# Distance to the site's neighbours and change in volume per atom of point defects in crystals that contain aluminium

Listed below are 6 point defects in crystals that contain aluminium together with their distance to the site's neighbours and change in volume per atom, each obtained from an HSE06 calculation in the unnamed code.

```
crystal  crystal structure                      defect  mean distance to neighbours (Å)  change in volume (%)
TaAl3               I4/mmm                    11.1% Zr                            2.847                  1.13
MnAl2Si           P6_3/mmc  Sn-doped, cell of 32 atoms                            2.738                  1.53
AlIr             CsCl type                    6.25% Pb                            2.685                  2.73
Mn2Al               I4/mmm  Mg-doped, cell of 27 atoms                            2.504                  2.95
CaAl2O4             P2_1/m  Pb-doped, cell of 28 atoms                            2.238                  7.13
BaAl2O4             P6_322                      25% Pb                            2.172                  8.54
```

At 8.54 %, the change in volume per atom of BaAl2O4 with 25% Pb exceeds that of every other entry, and at 1.13 %, the change in volume per atom of TaAl3 with 11.1% Zr is below all the rest. Listing the crystals by change in volume per atom and then by distance to the site's neighbours produces the same sequence read in opposite directions.